We calculated the band gaps of 6 crystals that contain tin. The method was PW91, and the program was FLEUR MaX-R8.1. Structural relaxation was done separately, using rev-vdW-DF2. Unlike the other columns, the mean atomic mass is not computed. It is fixed by the composition.

| crystal | structure | band gap (eV) | mean atomic mass (u) |
|---|---|---|---|
| WSnTe4 | P-6m2 | 0.00 | 135 |
| SnSe | Pnma | 0.53 | 99 |
| Pt2SnSb2Te6 | R3m | 0.00 | 138 |
| SnO | Cmc2_1 | 1.32 | 67 |
| SnBiSbTe4 | R3m | 0.23 | 137 |
| Ge3SnS4 | Pm | 0.98 | 58 |

- 3 crystals in the table contain tellurium. Their mean band gap is 0.08 eV. The remaining crystals average 0.94 eV.
- Band gap and mean atomic mass tend to move in opposite directions. Where the band gap is larger, the mean atomic mass is usually lower.
- SnO and Ge3SnS4 run against this trend. SnO has the larger band gap (1.32 eV against 0.98 eV). Yet its mean atomic mass is higher, at 67 u against 58 u.